# Crystals that contain titanium and their calculated volume per atom and minimum optical phonon frequency

Listed below are the volume per atom and minimum optical phonon frequency of 8 crystals that contain titanium, as calculated using PBE and the CP2K 2026.2 code.

| crystal | structure | volume per atom (Å³) | min. optical phonon at Γ (cm⁻¹) |
|---|---|---|---|
| Ba2TiTaO6 | Fm-3m | 13.643 | 129 |
| TiTaRu2 | P4/mmm | 15.314 | 120 |
| TiNbO4 | Cmmm | 11.367 | 113 |
| TiNbSi2 | Immm | 15.347 | 72 |
| BaTiS3 | R3m | 23.002 | 71 |
| Ti2CdN2 | P4mm | 16.774 | 47 |
| TiSnSe4 | I-4m2 | 29.065 | -89 |
| TiSeO | half-Heusler | 15.757 | -167 |

The data indicate an inverse tendency: where the volume per atom is larger, the minimum optical phonon frequency is mostly lower. Not all crystals follow this pattern. The volume per atom is larger for BaTiS3 (23.002 Å³) than for TiSeO (15.757 Å³), whereas the minimum optical phonon frequency of BaTiS3 (71 cm⁻¹) is higher than that of TiSeO (-167 cm⁻¹). The largest volume per atom in the table is that of TiSnSe4, at 29.065 Å³, whereas TiNbO4, at 11.367 Å³, has the smallest. The densities given here may be slightly low, since PBE usually gives volumes somewhat larger than measured. Where a phonon frequency in the table is negative, it stands for an imaginary frequency. This implies that the structure is unstable in the form in which it was computed.